**Outward shift of the neighbours and defect formation energy across a set of point defects in crystals that contain oxygen**

The table lists outward shift of the neighbours and defect formation energy for 11 point defects in crystals that contain oxygen, all calculated with SevenNet-0+D3(BJ) in SevenNet 0.13.0.

| crystal | crystal structure | defect | mean outward shift of neighbours (Å) | defect formation energy (eV) |
|---|---|---|---|---|
| Si3GeO8 | Cmmm | Si-on-Ge antisite, cell of 48 atoms | −0.07 | −3.08 |
| AlBiO3 | R3c | Al-on-Bi antisite, cell of 40 atoms | −0.28 | −2.08 |
| CuRhO2 | R-3m | Cu vacancy, cell of 27 atoms | 0.02 | 0.56 |
| SnO2 | Pbca | O vacancy (site 2 of 2), cell of 47 atoms | 0.05 | 1.50 |
| Ge2CO2 | I-4m2 | O vacancy, cell of 24 atoms | −0.09 | 2.70 |
| MgZn4CdO6 | Cm | Zn vacancy (site 2 of 4), cell of 23 atoms | 0.14 | 5.71 |
| Zr2SiGeO8 | I-4 | Ge-on-Zr antisite (site 2 of 2), cell of 24 atoms | −0.05 | 7.09 |
| Ba2TiSnO6 | Fm-3m | Ba vacancy, cell of 29 atoms | 0.04 | 9.00 |
| RbBe2BO3F2 | R32 | Be vacancy, cell of 35 atoms | 0.19 | 9.23 |
| Ba2ZnGe2O7 | P-42_1m | Ba vacancy, cell of 23 atoms | 0.18 | 9.87 |
| BaSrHf2O6 | Cmmm | Hf vacancy, cell of 29 atoms | 0.07 | 16.84 |

Crystals with a higher defect formation energy mostly have a larger outward shift of the neighbours as well, though not without exceptions. Compare the Ge-on-Zr antisite in Zr2SiGeO8 with the O vacancy in SnO2: the Ge-on-Zr antisite in Zr2SiGeO8 has the higher defect formation energy, 7.09 eV against 1.50 eV, and still its outward shift of the neighbours (−0.05 Å) is smaller than that of the O vacancy in SnO2 (0.05 Å). Looking at the outward shift of the neighbours alone, the range runs from −0.28 Å for the Al-on-Bi antisite in AlBiO3 to 0.19 Å for the Be vacancy in RbBe2BO3F2. Neutral defects only: the energies assume that atoms are exchanged with the pure elements.